# Computed elastic constant C11, elastic constant C13, transverse speed of sound and maximum zone-centre phonon frequency without LO shift for crystals that contain nitrogen

We calculated the elastic constant C11, elastic constant C13, transverse speed of sound and maximum zone-centre phonon frequency without LO shift of 12 crystals that contain nitrogen with PET-OMat-S, using UPET 0.3.1, and collected the results in the table.

| crystal | structure | C11 (GPa) | C13 (GPa) | transverse speed of sound (km/s) | max. phonon at Γ, no LO shift (cm⁻¹) |
|---|---|---|---|---|---|
| Ti3NbN4 | R-3m | 450.3 | 202.8 | 4.752 | 564 |
| Nb3CN | R3m | 394.4 | 183.7 | 3.486 | 606 |
| ZrHfTi4N6 | P3m1 | 434.3 | 175.7 | 4.488 | 558 |
| HfCrW2N2 | P4mm | 456.9 | 169.9 | 3.170 | 635 |
| Zr6TiN7 | R-3m | 403.9 | 168.7 | 4.371 | 521 |
| TiTaNb2N4 | P4/mmm | 422.2 | 146.8 | 3.264 | 620 |
| Hf2Nb2AlN5 | I4/mmm | 475.2 | 143.3 | 3.913 | 591 |
| Zr2Nb3N5 | I4/mmm | 396.0 | 139.1 | 3.636 | 547 |
| HfCuN2 | I4_1/amd | 401.6 | 125.6 | 2.816 | 616 |
| Hf2Cr3N5 | I4/mmm | 374.7 | 100.2 | 3.517 | 594 |
| YSc2N3 | I4/mmm | 355.5 | 89.4 | 5.267 | 573 |
| Mg3BN3 | P4/mmm | 243.6 | 56.5 | 4.433 | 1721 |

There is a clear tendency in the table. Crystals whose elastic constant C11 is higher usually have an elastic constant C13 that is higher. Not every pair follows this. For Hf2Nb2AlN5 and Nb3CN the elastic constant C11 is 475.2 GPa and 394.4 GPa, and the elastic constant C13 is 143.3 GPa and 183.7 GPa, so Hf2Nb2AlN5 has the higher elastic constant C11 but the lower elastic constant C13. Hf2Nb2AlN5 has the highest elastic constant C11, 475.2 GPa, and Mg3BN3 the lowest, 243.6 GPa.